Using the unnamed code at the PBEsol level, the elastic constant C44, lattice parameter a and elastic constant C11 were obtained for 8 crystals of space group P-43m that contain sulfur. They are listed below.

```json
[
  {"crystal": "Au4SO", "C44 (GPa)": 2.69, "a (Å)": 4.9385, "C11 (GPa)": 106},
  {"crystal": "BeCu3S4", "C44 (GPa)": 39.23, "a (Å)": 5.0510, "C11 (GPa)": 126},
  {"crystal": "Zn3BeS4", "C44 (GPa)": 54.19, "a (Å)": 5.2267, "C11 (GPa)": 117},
  {"crystal": "FeCu3S4", "C44 (GPa)": 18.40, "a (Å)": 5.2552, "C11 (GPa)": 86},
  {"crystal": "TaCu3S4", "C44 (GPa)": 20.20, "a (Å)": 5.4325, "C11 (GPa)": 105},
  {"crystal": "Zn3CdS4", "C44 (GPa)": 40.05, "a (Å)": 5.4729, "C11 (GPa)": 97},
  {"crystal": "Li3CrS4", "C44 (GPa)": 2.31, "a (Å)": 5.8515, "C11 (GPa)": 31},
  {"crystal": "Li3NbS4", "C44 (GPa)": 3.42, "a (Å)": 6.0180, "C11 (GPa)": 31}
]
```

The elastic constant C11 tends to fall as the lattice parameter a rises. Compare BeCu3S4 with Au4SO: the lattice parameter a is 5.0510 Å and 4.9385 Å respectively, so BeCu3S4 has the larger lattice parameter a, yet its elastic constant C11 is higher (126 GPa against 106 GPa).